## Degree of spin polarisation near the Fermi level, net spin moment per atom and Fermi velocity across crystals of two elements

Calculated values of degree of spin polarisation near the Fermi level, net spin moment per atom and Fermi velocity for 8 crystals of two elements follow. All runs used AM05 in Quantum ESPRESSO. Crystal structures come from a prior relaxation with PBE.

\begin{tabular}{lrrrr}
\hline
crystal & structure & degree of spin polarisation (\%) & net moment per atom (μB) & mean Fermi velocity (×10⁵ m/s) \\
\hline
FeCo & CsCl type & 63 & 2.230 & 3.19 \\
FePt & CsCl type & 83 & 1.718 & 2.86 \\
FeNi & R-3m & 59 & 1.612 & 3.56 \\
Co3Rh & R-3m & 55 & 1.461 & 2.98 \\
Co3Pd & R-3m & 71 & 1.398 & 2.91 \\
Co3Cu & R-3m & 69 & 1.251 & 3.01 \\
MnB2 & P6/mmm & 4 & 0.602 & 4.50 \\
NiO & rock salt & 3 & 0.093 & 4.04 \\
\hline
\end{tabular}

Crystals with a higher degree of spin polarisation near the Fermi level mostly have a lower Fermi velocity. One exception: FeCo has a higher degree of spin polarisation near the Fermi level than Co3Rh (63 % against 55 %), while its Fermi velocity is higher (3.19 ×10⁵ m/s against 2.98 ×10⁵ m/s). Averaged over the 3 crystals that contain iron, the degree of spin polarisation near the Fermi level is 68 %. The remaining crystals average 40 %.